Table of minimum direct gaps for crystals of space group Cmmm

For 8 crystals of space group Cmmm, the table gives the minimum direct gaps as calculated with PBE in GPAW. Structural relaxation was carried out beforehand with PBEsol. Unlike the other columns, the mean atomic mass follows directly from the formula.

| crystal | minimum direct gap (eV) | mean atomic mass (u) |
|---|---|---|
| Na6ICl5 | 4.6 | 37 |
| ZnCdF4 | 3.0 | 42 |
| AgPF4 | 2.0 | 36 |
| AgAsF4 | 1.9 | 43 |
| TaBiO4 | 1.7 | 76 |
| Ti3GeO8 | 1.6 | 29 |
| Zr2SiGeO8 | 1.4 | 34 |
| GeSn3O8 | 1.0 | 46 |

The minimum direct gap is largest for Na6ICl5 (4.6 eV) and smallest for GeSn3O8 (1.0 eV). No clear relation between mean atomic mass and minimum direct gap appears in these data. Crystals that contain oxygen (4 in the table) average 1.4 eV in minimum direct gap, the others 2.9 eV.